For 18 films that contain palladium, the mean nearest-neighbour distance and surface energy were calculated at the PET-OMAD-S level using UPET. The results are collected in the following table.

```
crystal          crystal structure    film  mean nearest-neighbour distance (Å)  surface energy (J/m²)
PdF4(100)                   I4_1md   9.9 Å                                1.890                    0.6
CoHgPd2O4(100)                C2/m   5.9 Å                                1.907                    1.4
PdSeS(010)                  Pca2_1   5.7 Å                                2.246                    0.9
NiPdSi2(010)                Pmn2_1  10.7 Å                                2.331                    1.8
NiPdGe(100)                 P4/nmm   3.6 Å                                2.411                    1.6
PdPtAs4(100)                   P-1  12.6 Å                                2.422                    1.2
PdSe2(001)                    Pa-3   6.2 Å                                2.450                    0.3
Pd5PtGe3(010)                 Amm2  11.5 Å                                2.478                    1.5
PdGe(001)                     Pnma  12.4 Å                                2.488                    1.3
CaPd2As2(100)               I4/mmm   4.3 Å                                2.500                    0.8
HfPdSi(010)                   Pnma   7.8 Å                                2.513                    2.3
TiPdGe(10-10)                P-62m  18.9 Å                                2.535                    1.7
Zn2PdPt(110)                  Cmcm  10.4 Å                                2.558                    1.7
LaPd2Ge2(100)               I4/mmm   8.7 Å                                2.588                    1.1
PdPtSnSb(11-20)               P3m1   4.1 Å                                2.624                    0.8
ScPdSb(110)           half-Heusler   6.7 Å                                2.659                    1.3
ZnPd3(0001)               P6_3/mmc   6.8 Å                                2.672                    1.5
Au3Pd(100)                  I4/mmm   8.1 Å                                2.798                    1.4
```

Of all entries, Au3Pd(100) has the largest mean nearest-neighbour distance (2.798 Å) and PdF4(100) the smallest (1.890 Å). Knowing the surface energy of a crystal in this table says little about its mean nearest-neighbour distance.